## Crystals of space group Fm-3m that contain bismuth: formation energy and minimum optical phonon frequency

For 10 crystals of space group Fm-3m that contain bismuth, the table gives the formation energy and minimum optical phonon frequency as calculated with PBEsol in the unnamed code. The mean atomic mass is not a calculated result. It follows from the formula.

```
crystal,mean atomic mass (u),formation energy (eV/atom),min. optical phonon at Γ (cm⁻¹)
Li3Bi,57.45,-0.57,167
Ca6BiSbN2,59.92,-1.14,84
Ca6SnBiN2,59.62,-1.00,81
Na3Bi,69.49,-0.38,77
Ca6PbBiN2,68.47,-0.97,70
K2TaBiO6,56.41,-1.94,68
Ca6SiBiN2,50.55,-0.90,64
Ba2FeBiO6,63.55,-1.96,57
Cs2CuBiCl6,75.10,-1.38,44
Ba2TaBiO6,76.06,-2.59,-143
```

Li3Bi shows the highest minimum optical phonon frequency in the table, at 167 cm⁻¹, while Ba2TaBiO6 has the lowest, at -143 cm⁻¹. In most cases, a higher minimum optical phonon frequency goes together with a higher formation energy. One departure is seen for Ca6BiSbN2, whose minimum optical phonon frequency of 84 cm⁻¹ is higher than the 64 cm⁻¹ of Ca6SiBiN2, while its formation energy of -1.14 eV/atom is lower than the -0.90 eV/atom of Ca6SiBiN2. A mean minimum optical phonon frequency of -6 cm⁻¹ holds for the 3 crystals that contain oxygen, against 84 cm⁻¹ for the remaining ones.

If a row shows a negative frequency, read it as an imaginary one. It means the structure does not hold in this form.